We use CP2K with PBEsol to calculate the band gaps of 9 crystals that contain lutetium. The table shows the results. Before these calculations, we relax the crystal structures with r2SCAN. The formula of each crystal fixes its mean atomic mass, so this column is not a result of the calculations.

```
crystal,structure,band gap (eV),mean atomic mass (u)
LuPO4,I4_1/amd,5.955,45.0
LuScO3,R3,4.282,53.6
LaLuTa2O8,P2,3.979,67.0
LuScTa2O8,C2,3.782,59.2
LaLuAl2O6,I-42m,3.665,46.4
Lu2WMoO8,Immm,0.000,63.1
LuNi2B2C,I4/mmm,0.000,54.3
LuPO3,R-3c,0.000,50.8
LuYP4C4,P4/m,0.000,43.6
```

The mean atomic mass is almost the same for LuScO3 (53.6 u) and LuNi2B2C (54.3 u). Their band gaps, 4.282 eV and 0.000 eV, are clearly different. The band gap does not follow the mean atomic mass in any clear way here.